The c-axis product of resistivity and mean free path and mean nearest-neighbour distance of 10 crystals of three elements are listed in the table below. All values were calculated with SG4 in VASP.

| crystal | c-axis product of resistivity and mean free path (×10⁻¹⁶ Ω m²) | mean nearest-neighbour distance (Å) |
|---|---|---|
| NbRhIr2 (P4/mmm) | 12.22 | 2.7331 |
| TaAl2Cu (P4/mmm) | 13.57 | 2.7261 |
| TaCuIr2 (P4/mmm) | 29.06 | 2.6806 |
| NbCo2Rh (P4/mmm) | 8.71 | 2.5970 |
| TaRuGe (P-6m2) | 6.16 | 2.5851 |
| NbRuGe (P-6m2) | 6.23 | 2.5849 |
| TaCo2Cu (P4/mmm) | 38.72 | 2.5238 |
| ScHfN2 (R-3m) | 9.98 | 2.2313 |
| V2GeC (R3m) | 13.86 | 2.1607 |
| ScTiN2 (R-3m) | 9.30 | 2.1413 |

No clear relation between c-axis product of resistivity and mean free path and mean nearest-neighbour distance is apparent in this table. When the table is divided into the 3 crystals that contain copper and the others, mean c-axis products of resistivity and mean free path of 27.12 ×10⁻¹⁶ Ω m² and 9.49 ×10⁻¹⁶ Ω m² are found, respectively. The largest c-axis product of resistivity and mean free path in the table is found for TaCo2Cu (38.72 ×10⁻¹⁶ Ω m²), and the smallest c-axis product of resistivity and mean free path for TaRuGe (6.16 ×10⁻¹⁶ Ω m²).